The values in the following table are density of states near the Fermi level and work function for 13 films that contain gallium, all computed with PBEsol in VASP 6.6.1. Structural relaxation was done beforehand with PBE.

| crystal | crystal structure | film | DOS within 0.2 eV of the Fermi level (states/eV per atom) | work function (eV) |
|---|---|---|---|---|
| HfGaNi2As(100) | I4mm | 3.8 Å | 0.58 | 4.0 |
| CaGa2(11-20) | P6/mmm | 10.8 Å | 0.82 | 4.0 |
| Ga9SnPb2(010) | – | 8 Å, Pb at the surface | 0.26 | 4.1 |
| LuGa3(111) | Cu3Au type | 12.2 Å | 0.40 | 4.2 |
| Ta6Ga7In2(100) | – | 10 Å, In at the surface | 0.57 | 4.2 |
| Ta3Ga2Si3Ge(001) | – | 13 Å, Ga at the surface | 0.48 | 4.2 |
| Ti2GaSi(010) | Pmc2_1 | 15.3 Å | 0.94 | 4.3 |
| Ga5Mo2(100) | P4/mbm | 4.6 Å | 0.47 | 4.3 |
| TiGa3(100) | I4/mmm | 9.5 Å | 0.73 | 4.4 |
| MnGa(101) | – | 9 Å, Ga at the surface | 0.69 | 4.6 |
| Mn2GaHg(101) | – | 9 Å, Hg at the surface | 0.78 | 4.7 |
| MnGaGe(001) | P4/nmm | 17.6 Å | 0.54 | 4.8 |
| GaSe(10-10) | NiAs type | 13.1 Å | 0.35 | 4.9 |

There is no clear link between density of states near the Fermi level and work function in this set.